The values of maximum atomic spin moments in the table come from rSCAN calculations in VASP on 11 crystals of space group P4/mmm that contain platinum. We take the crystal structures as relaxed with PBEsol and do not relax them again. The column for mean atomic mass follows directly from each formula and involves no calculation of the crystal.

| crystal | mean atomic mass (u) | max. spin moment of an atom (μB) |
|---|---|---|
| FeCoNiPt | 92.1 | 3.127 |
| GdPtSn2 | 147.4 | 6.814 |
| Co5Ni2Pt3 | 99.7 | 2.069 |
| Fe3Pt | 90.7 | 3.048 |
| FeCuPt2 | 127.4 | 3.395 |
| Fe5Ni2Pt3 | 98.2 | 3.111 |
| Fe6NiPt | 73.6 | 2.969 |
| FeNi6Pt | 75.4 | 3.088 |
| FeNiPt2 | 126.2 | 3.400 |
| LiFePt2 | 113.2 | 3.381 |
| FeNiPdPt | 104.0 | 3.362 |

Where the mean atomic mass is higher, the maximum atomic spin moment is usually larger too. Co5Ni2Pt3 and FeNi6Pt run against this tendency: Co5Ni2Pt3 has the higher mean atomic mass of the two (99.7 u against 75.4 u), yet its maximum atomic spin moment, 2.069 μB, is smaller than that of FeNi6Pt, 3.088 μB. The maximum atomic spin moment reaches its maximum for GdPtSn2 (6.814 μB) and its minimum for Co5Ni2Pt3 (2.069 μB).